### Table of defect formation energy and maximum gap near the Fermi level for point defects in crystals that contain rubidium

The table lists the calculated defect formation energy and maximum gap near the Fermi level of 15 point defects in crystals that contain rubidium, obtained with PBE in VASP.

```
crystal,crystal structure,defect,defect formation energy (eV),max. gap near the Fermi level (eV)
RbBe2BO3F2,R32,"Be vacancy, cell of 35 atoms",10.023,5.49
Cs2Rb2BrCl3,Pmm2,"Cl-on-Br antisite, +0.8% biaxial strain in the (100) plane, cell of 32 atoms",-0.265,4.54
RbClO3,R3m,"O vacancy, cell of 34 atoms",1.019,3.38
Rb3NaMg4F12,Im-3m,"H interstitial, cell of 41 atoms",2.710,3.32
RbKIBr,P4/mmm,"I vacancy, cell of 31 atoms",3.583,3.25
RbNaH2O2,Pm,"F interstitial, +1% biaxial strain in the (001) plane, cell of 37 atoms",-2.091,2.93
CsRbGa2S4,C2,"Rb-on-Cs antisite, cell of 32 atoms",0.134,2.89
CsRbCl2O6,R3m,"Cl vacancy (site 2 of 2), cell of 29 atoms",1.299,2.56
RbLaS2,R-3m,"La-on-Rb antisite, −2% biaxial strain in the (0001) plane, cell of 28 atoms",0.478,2.21
RbLuSO,R3m,"Rb interstitial, cell of 29 atoms",4.679,2.05
Rb3AuO2,R-3c,"Rb vacancy, cell of 23 atoms",1.333,1.96
Rb4TeS,R-3m,"S vacancy, cell of 23 atoms",3.570,1.18
Rb2SnO2,P2_12_12_1,"O vacancy (4-fold site), cell of 39 atoms",3.808,1.16
RbLiCu2Te2,P-3m1,"Cu vacancy, cell of 23 atoms",-0.196,0.79
Rb2Mg2BiSb,P4mm,"Sb-on-Bi antisite, cell of 24 atoms",-0.313,0.74
```

No consistent connection between maximum gap near the Fermi level and defect formation energy appears in the table. The F interstitial in RbNaH2O2 has the lowest defect formation energy (-2.091 eV), and the Be vacancy in RbBe2BO3F2 the highest (10.023 eV).

All defects are neutral. Their energies are given for atoms exchanged with the pure elements.